Calculations with EAM in LAMMPS 22 Jul 2025 gave the bulk modulus and elastic constant C13 shown here. The set covers 9 crystals of space group R-3m.

| crystal | bulk modulus (GPa) | C13 (GPa) |
|---|---|---|
| NiAgPt2 | 189.2 | 130.9 |
| FeCo2Pd4 | 188.0 | 128.2 |
| Ag2Au5 | 146.8 | 113.2 |
| Ta6Co7 | 170.1 | 113.0 |
| Co2NiPd | 164.4 | 106.5 |
| Co2Ni2Ag | 143.9 | 93.4 |
| Fe5Co4Ni | 175.6 | 92.6 |
| Ti3Mo2 | 144.9 | 78.7 |
| Fe4Co3 | 136.2 | 70.6 |

Of all entries, NiAgPt2 shows the highest elastic constant C13, 130.9 GPa. At the other end is Fe4Co3, with 70.6 GPa. In most cases, where the bulk modulus is higher, the elastic constant C13 is higher. The trend fails for Fe5Co4Ni against Ag2Au5. Bulk modulus: 175.6 GPa and 146.8 GPa. Elastic constant C13: 92.6 GPa and 113.2 GPa. The elastic constant C13 of Fe5Co4Ni is lower despite the higher bulk modulus. Ag2Au5 and Ti3Mo2 have nearly the same bulk modulus, 146.8 GPa and 144.9 GPa. Their elastic constant C13 differs clearly: 113.2 GPa against 78.7 GPa.